# Computed maximum gap near the Fermi level and distance to the site's neighbours, point defects in crystals that contain oxygen

For 10 point defects in crystals that contain oxygen, the maximum gap near the Fermi level and distance to the site's neighbours below were calculated with PBEsol in VASP 6.6.1.

```
crystal    crystal structure                                                                defect  max. gap near the Fermi level (eV)  mean distance to neighbours (Å)
CaHgSO                P6_3mc  Sc-doped, +1.6% biaxial strain in the (0001) plane, cell of 32 atoms                                0.68                           2.0378
TaNbO5                Pmc2_1                                            Ru-doped, cell of 28 atoms                                0.89                           1.8751
Li2NbBiO6                R-3                                             W-doped, cell of 40 atoms                                1.16                           1.9256
TiGeO4                  Cmmm                                                              12.5% In                                1.28                           2.1018
NaNO2                   Imm2                                             S-doped, cell of 32 atoms                                1.34                           1.5188
MgZnO2                Pmn2_1                                            In-doped, cell of 32 atoms                                1.48                           2.1074
HfSiGe2O8               Cmmm                                                               12.5% N                                2.02                           2.0114
Li2ZrTeO6                 R3                                            Zn-doped, cell of 40 atoms                                2.52                           1.9893
ScTaO4                 I-4m2                                                                  5% F                                2.98                           2.2324
NaLiNb2O6                 R3                                            Ti-doped, cell of 40 atoms                                3.86                           1.8595
```

Ti-doped NaLiNb2O6 has the largest maximum gap near the Fermi level in the table, 3.86 eV. Sc-doped CaHgSO has the smallest maximum gap near the Fermi level, 0.68 eV. Sorting by maximum gap near the Fermi level does not sort the crystals by distance to the site's neighbours in any clear way. For the 3 crystals that contain lithium, the mean maximum gap near the Fermi level is 2.51 eV. For the rest it is 1.52 eV.